# Table of gap between filled and empty levels and maximum atomic spin moment for point defects in crystals that contain tantalum

Calculations with WC in SIESTA 5.4.2 give the gap between filled and empty levels and maximum atomic spin moment of the 9 point defects in crystals that contain tantalum listed below. All calculations start from structures that had been relaxed with r2SCAN.

```
crystal     crystal structure                                     defect  gap between filled and empty levels (eV)  max. spin moment of an atom (μB)
K2TaNbO6                 Amm2  O vacancy (site 3 of 5), cell of 29 atoms                                      0.00                               0.0
Sc2TaNbO8                  P2                 Cd-doped, cell of 24 atoms                                      0.00                               0.1
TaNbV2O10                  Pm                                       5% N                                      0.04                               0.6
YTaO4                    C2/c                 Ba-doped, cell of 24 atoms                                      0.10                               0.4
YScTa2O8                   P2                                    6.25% F                                      0.10                               0.4
Ta2O5                    Cmmm                 Fe-doped, cell of 28 atoms                                      0.11                               2.0
Cs3TaO8                 I-42m                 Cl-doped, cell of 24 atoms                                      0.48                               0.5
ScTaO4                   P2_1                                    12.5% N                                      0.48                               0.7
Ba3SrTa2O9             P6_3/m                  N-doped, cell of 30 atoms                                      0.48                               0.7
```

Fe-doped Ta2O5 has the largest maximum atomic spin moment in the table, 2.0 μB, and the O vacancy in K2TaNbO6 has the smallest, at 0.0 μB. Crystals with a larger maximum atomic spin moment mostly have a larger gap between filled and empty levels as well. Fe-doped Ta2O5 and Cl-doped Cs3TaO8 go against the tendency. With 2.0 μB against 0.5 μB, the maximum atomic spin moment of Fe-doped Ta2O5 is larger, while its gap between filled and empty levels, 0.11 eV, is smaller than that of Cl-doped Cs3TaO8, 0.48 eV. The 3 crystals that contain niobium have a mean maximum atomic spin moment of 0.2 μB, the others one of 0.8 μB.